**Calculated reflectance at 589 nm and effective electron mass for crystals of four elements**

For this part of the report we calculated the reflectance at 589 nm and effective electron mass of 6 crystals of four elements using mTASK in VASP, and the results are collected in the table. The geometries were relaxed first, using r2SCAN, and then kept fixed for these calculations.

```
crystal    structure  reflectance at 589 nm (%)  electron mass (mₑ)
CaMg2BiN      P4/mmm                      27.68               0.093
CaMg2AsN      P4/mmm                      23.48               0.150
CaMg2SbN      P4/mmm                      25.98               0.170
CaMg2PN       P4/mmm                      21.88               0.187
Ga2TeSeS          Cc                      17.01               0.496
SrCaZr2O6     P4/mmm                       9.35               0.539
```

Most of the time, the crystals whose reflectance at 589 nm is higher are the ones whose effective electron mass is smaller. CaMg2SbN and CaMg2AsN depart from this pattern. The reflectance at 589 nm is higher for CaMg2SbN (25.98 %) than for CaMg2AsN (23.48 %), yet the effective electron mass of CaMg2SbN, at 0.170 mₑ, is larger than the 0.150 mₑ found for CaMg2AsN. In CaMg2PN 0.187 mₑ, CaMg2AsN 0.150 mₑ, CaMg2SbN 0.170 mₑ, CaMg2BiN 0.093 mₑ, only one element is replaced, each time by the one below it in the same group, yet the effective electron mass shows no steady trend.